# Band gaps of crystals of space group P4mm

What follows are the calculated band gaps of 8 crystals of space group P4mm. The method was LDA+U, and the program was GPAW. The crystal structures were relaxed beforehand with rev-vdW-DF2. The mean atomic mass is not a computed result. It follows directly from each formula. A calculation does not prove that a crystal can be made. Some of the crystals here exist only on paper.

```
crystal     mean atomic mass (u)  band gap (eV)
SnPbO3                      74.8            1.0
ZnSn3O4                     60.7            1.2
ZnCuSnO3                    49.3            0.0
GeSnO2                      55.8            0.7
CuGe2Pb3O6                  77.2            0.0
Mg3Sn5O8                    49.7            1.1
Cu2GeSnO4                   47.8            0.0
Zn2CdPbO4                   64.3            0.0
```

Take ZnCuSnO3 and Mg3Sn5O8. Their mean atomic mass is almost equal, at 49.3 u and 49.7 u. Yet the band gap is 0.0 eV for one and 1.1 eV for the other. In this table, the mean atomic mass and the band gap show no clear relation. The mean band gap comes to 0.0 eV for the 3 crystals that contain copper. It comes to 0.8 eV for all the others.